The change in volume per atom and substitution energy of 12 chlorine-doped crystals are given below. These values come from calculations with SevenNet-0+D3(BJ) in SevenNet 0.13.0.

| crystal | crystal structure | defect | change in volume (%) | substitution energy (eV) |
|---|---|---|---|---|
| LiNbO2 | P6_3/mmc | Cl-doped, cell of 32 atoms | 1.589 | 2.964 |
| ZrHf3Te3Se5 | Pm | Cl-doped, cell of 24 atoms | 0.029 | -0.627 |
| HgO | Pnma | Cl-doped, cell of 32 atoms | 5.713 | 0.402 |
| ZrHf2Se3S3 | P3m1 | Cl-doped, cell of 36 atoms | 0.077 | -0.415 |
| BiSe | P-3m1 | Cl-doped, cell of 36 atoms | 0.639 | -0.604 |
| La2O3 | P-3m1 | Cl-doped, cell of 30 atoms | 3.680 | 3.185 |
| WMoSe4 | P-6m2 | Cl-doped, −1.6% biaxial strain in the (0001) plane, cell of 24 atoms | 0.398 | -0.276 |
| Bi2TeSe | P3m1 | Cl-doped, cell of 36 atoms | -0.337 | -0.904 |
| Bi3Sb3Te5Se4 | Cm | Cl-doped, cell of 30 atoms | 0.771 | -0.792 |
| InCuO2 | R-3m | Cl-doped, cell of 28 atoms | 2.999 | 1.610 |
| ZrSe2 | CdI2 type | Cl-doped, +0.75% biaxial strain in the (0001) plane, cell of 27 atoms | 0.041 | -0.895 |
| MoTeSe | P-6m2 | Cl-doped, cell of 24 atoms | 0.729 | 0.031 |

For Cl-doped La2O3 the substitution energy is 3.185 eV, the highest value in the table. For Cl-doped Bi2TeSe it is -0.904 eV, the lowest value. Next we compare the substitution energy with the change in volume per atom. Crystals with a higher substitution energy mostly have a larger change in volume per atom as well. An example against the trend is Cl-doped ZrHf2Se3S3 compared with Cl-doped Bi3Sb3Te5Se4. With -0.415 eV against -0.792 eV, Cl-doped ZrHf2Se3S3 has the higher substitution energy. Its change in volume per atom, however, is smaller: 0.077 % against 0.771 %. Likewise, Cl-doped LiNbO2 does not follow the tendency when set beside Cl-doped HgO. Its substitution energy of 2.964 eV is higher than the 0.402 eV of Cl-doped HgO. Its change in volume per atom of 1.589 % is nevertheless smaller than the 5.713 % of Cl-doped HgO. Consider only the 8 crystals that contain selenium. Their mean substitution energy comes to -0.560 eV. The remaining crystals give a mean of 2.040 eV.